# Surface energy, density of states near the Fermi level, work function and mean nearest-neighbour distance of films with (001) faces that contain carbon

The table lists surface energy, density of states near the Fermi level, work function and mean nearest-neighbour distance for 7 films with (001) faces that contain carbon. All values were calculated with PBE in the unnamed code.

```
crystal	crystal structure	film	surface energy (J/m²)	DOS within 0.2 eV of the Fermi level (states/eV per atom)	work function (eV)	mean nearest-neighbour distance (Å)
HfC(001)	rock salt	11.6 Å	1.7	0.1	4.116	2.28
HfTa2C3(001)	Immm	19.2 Å	3.6	0.3	4.192	2.23
Hf2TiCN2(001)	I4/mmm	13.7 Å	1.0	0.3	2.396	2.19
NbC(001)	rock salt	11.2 Å	1.4	0.4	3.654	2.19
Ta2C(001)	Fd-3m	4.4 Å	2.3	0.7	3.933	2.17
TiC(001)	rock salt	10.7 Å	1.6	0.2	4.585	2.13
Ti6CN5(001)	Cmmm	19.2 Å	1.1	0.4	2.937	2.10
```

The largest work function belongs to TiC(001) (4.585 eV). The smallest work function belongs to Hf2TiCN2(001) (2.396 eV). Work function and surface energy tend to move together. Where the work function is larger, the surface energy is mostly higher. TiC(001) goes against this. Its work function is larger than that of Ta2C(001), 4.585 eV against 3.933 eV. Yet its surface energy is lower: 1.6 J/m² against 2.3 J/m². A mean work function of 3.306 eV holds for the 3 crystals that contain titanium. The remaining crystals average 3.974 eV. HfC(001) and HfTa2C3(001) have nearly the same work function, 4.116 eV and 4.192 eV. Their surface energy differs clearly: 1.7 J/m² against 3.6 J/m².